Calculated density of states near the Fermi level and work function for films that contain titanium

We calculate the density of states near the Fermi level and work function of 11 films that contain titanium with MS2 in GPAW 26.7.0 and collect the values in the table below. Before these calculations, PBE relaxes the crystal structures.

```
crystal,crystal structure,film,DOS within 0.2 eV of the Fermi level (states/eV per atom),work function (eV)
HfTiSi2(100),–,"7 Å, Ti at the surface",0.54,3.764
TiSiN2(11-20),R-3m,8.3 Å,0.34,4.271
Hf2TiCN2(10-10),P-3m1,8.3 Å,0.42,3.746
TiTaSi4(001),–,"9 Å, Ta at the surface",0.64,4.184
ZrTiSi2(100),–,"8 Å, Ti at the surface",0.51,3.676
TiSi2(001),–,"9 Å, Ti at the surface",0.77,3.618
Ti2H3Br(111),–,"10 Å, Br at the surface",0.41,3.369
ZrTiC2(001),–,"9 Å, Ti at the surface",0.14,4.706
TiN(110),rock salt,9.0 Å,0.38,3.038
TiGe2(100),Fddd,6.3 Å,0.82,4.081
TiH2(111),–,"10 Å, H at the surface",0.59,3.988
```

TiGe2(100) has the highest density of states near the Fermi level in the table, 0.82 states/eV per atom, and ZrTiC2(001) the lowest, 0.14 states/eV per atom. Knowing the density of states near the Fermi level tells us little about the work function here.